# Calculated change in volume per atom and density of states near the Fermi level across point defects in crystals that contain ruthenium

This table covers 10 point defects in crystals that contain ruthenium. Its columns show the change in volume per atom and density of states near the Fermi level. Each value is the result of a calculation with PBEsol, done in GPAW.

| crystal | crystal structure | defect | change in volume (%) | DOS within 0.4 eV of the Fermi level (states/eV per atom) |
|---|---|---|---|---|
| PtRu2 | R32 | 25% Ni | -2.52 | 1.1 |
| Ru7B3 | P6_3mc | 16.7% C | -0.14 | 0.9 |
| AlRu | CsCl type | Ir-doped, cell of 32 atoms | 0.03 | 0.7 |
| Al2NiRu | P4/mmm | 25% Pd | 0.44 | 0.3 |
| CoRuSi2 | P4/mmm | As-doped, cell of 32 atoms | 1.09 | 0.5 |
| RuRe | P3m1 | 20% Pt | 1.17 | 0.8 |
| NbAl2Ru | I-4m2 | 20% Zr | 1.22 | 0.5 |
| Al3NiRu2 | Cmmm | 25% Au, +0.75% biaxial strain in the (001) plane | 1.65 | 0.4 |
| Al2RhRu | P4/mmm | 25% Au | 1.80 | 0.2 |
| Al5Rh2Ru3 | C2/m | 20% Sn | 4.86 | 0.3 |

Al5Rh2Ru3 with 20% Sn has the largest change in volume per atom in the table, at 4.86 %. PtRu2 with 25% Ni has the smallest, at -2.52 %. The change in volume per atom and the density of states near the Fermi level tend to move in opposite directions. Where the change in volume per atom is larger, the density of states near the Fermi level is usually lower. NbAl2Ru with 20% Zr and Al2NiRu with 25% Pd go against the trend. The change in volume per atom is 1.22 % for NbAl2Ru with 20% Zr and 0.44 % for Al2NiRu with 25% Pd. But the density of states near the Fermi level is 0.5 states/eV per atom for NbAl2Ru with 20% Zr and 0.3 states/eV per atom for Al2NiRu with 25% Pd, so it is higher for NbAl2Ru with 20% Zr. On average, the change in volume per atom is 1.67 % for the 6 crystals that contain aluminium, and -0.10 % for the others.